## Point defects in crystals that contain silicon: calculated density of states near the Fermi level, outward shift of the neighbours, maximum shift of a host atom and defect formation energy

For 6 point defects in crystals that contain silicon, density of states near the Fermi level, outward shift of the neighbours, maximum shift of a host atom and defect formation energy were computed using LDA in CP2K, and the results are collected below.

```
crystal,crystal structure,defect,DOS within 0.4 eV of the Fermi level (states/eV per atom),mean outward shift of neighbours (Å),max. shift of a host atom (Å),defect formation energy (eV)
CoSi2,fluorite,"Co vacancy, cell of 23 atoms",0.332,-0.019,0.0,2.55
CoNiSi4,R-3m,"Ni vacancy, cell of 23 atoms",0.259,-0.060,0.1,2.82
Si2GeC,P-4m2,"C vacancy, −1% biaxial strain in the (001) plane, cell of 31 atoms",0.254,-0.159,0.3,0.69
Si5Ge3SnC3,Cm,"Si vacancy (site 1 of 5), cell of 23 atoms",0.171,0.184,0.9,2.19
Si5Ge2SnC4,Cm,"Si vacancy (site 2 of 5), cell of 23 atoms",0.151,-0.457,1.9,-0.19
Si4Ge3Sn,P3m1,"Si vacancy (next to 4 Si), cell of 31 atoms",0.183,-0.551,1.9,2.57
```

At 0.332 states/eV per atom, the density of states near the Fermi level of the Co vacancy in CoSi2 is the highest in the set, while the Si vacancy in Si5Ge2SnC4 sits at the bottom with 0.151 states/eV per atom. Sorting by maximum shift of a host atom puts the crystals roughly, but not strictly, in order of falling density of states near the Fermi level. Compare the Si vacancy in Si4Ge3Sn with the Si vacancy in Si5Ge3SnC3. The maximum shift of a host atom of the Si vacancy in Si4Ge3Sn is 1.9 Å, that of the Si vacancy in Si5Ge3SnC3 0.9 Å, and yet the density of states near the Fermi level of the Si vacancy in Si4Ge3Sn (0.183 states/eV per atom) is higher than that of the Si vacancy in Si5Ge3SnC3 (0.171 states/eV per atom).